# The bulk modulus, formation energy and Young's modulus of crystals that contain arsenic

The following table summarises the bulk modulus, formation energy and Young's modulus obtained so far for 11 crystals that contain arsenic. Every value comes from a calculation with PET-OMAD-S, run in UPET.

| crystal | structure | bulk modulus (GPa) | formation energy (eV/atom) | Young's modulus (GPa) |
|---|---|---|---|---|
| NbV2As | Ama2 | 178.1 | −0.3980 | 231.86 |
| WSiAs | P4/nmm | 178.0 | −0.1749 | 197.86 |
| BeCdSi2As4 | I-4 | 71.0 | −0.1198 | 100.21 |
| Al2GaAs3 | Cmc2_1 | 68.8 | −0.3845 | 90.84 |
| Al3SbAsP | P3m1 | 63.5 | −0.3229 | 83.71 |
| AlGaIn8As4P6 | P1 | 62.0 | −0.2347 | 76.55 |
| Ga2In3Sb3As2 | Imm2 | 48.2 | −0.1269 | 59.88 |
| LiCdAs | half-Heusler | 47.9 | −0.4686 | 70.27 |
| In4Sb2AsP | R3m | 47.6 | −0.0989 | 54.78 |
| BaCd2As2 | P-3m1 | 47.0 | −0.6237 | 65.84 |
| NbSbAs2I2 | Imm2 | 15.8 | −0.1804 | 28.40 |

The formation energy ranges from −0.6237 eV/atom for BaCd2As2 up to −0.0989 eV/atom for In4Sb2AsP. The Young's modulus and the formation energy do not appear to be connected in any clear way for these crystals. If we group together the 3 crystals that contain indium, their mean formation energy comes to −0.1535 eV/atom, while the other crystals average −0.3341 eV/atom.